For 6 crystals that contain strontium, the minimum optical phonon frequency and longitudinal speed of sound were calculated with r2SCAN+rVV10 using the unnamed code and are given below.

\begin{tabular}{lrrr}
\hline
crystal & structure & min. optical phonon at Γ (cm⁻¹) & longitudinal speed of sound (km/s) \\
\hline
Sr2SiN2Cl2 & C2/m & 92 & 4.57 \\
SrO2 & I4/mmm & 129 & 5.77 \\
Sr2HfPbO6 & Fm-3m & -189 & 5.94 \\
Sr2HfGeO6 & Fm-3m & -82 & 7.00 \\
SrCaZr2O6 & Cmmm & -111 & 7.66 \\
SrHfAl2O6 & P4/mmm & -212 & 7.77 \\
\hline
\end{tabular}

- SrHfAl2O6 has the highest longitudinal speed of sound in the table at 7.77 km/s, while Sr2SiN2Cl2 has the lowest at 4.57 km/s.
- Crystals with a higher longitudinal speed of sound tend to have a lower minimum optical phonon frequency.
- SrO2 departs from this trend: its longitudinal speed of sound of 5.77 km/s exceeds the 4.57 km/s of Sr2SiN2Cl2, yet its minimum optical phonon frequency of 129 cm⁻¹ is higher than the 92 cm⁻¹ of Sr2SiN2Cl2.

Where the tabulated phonon frequency is negative, it stands for an imaginary frequency. This signals that the structure cannot remain stable in this form.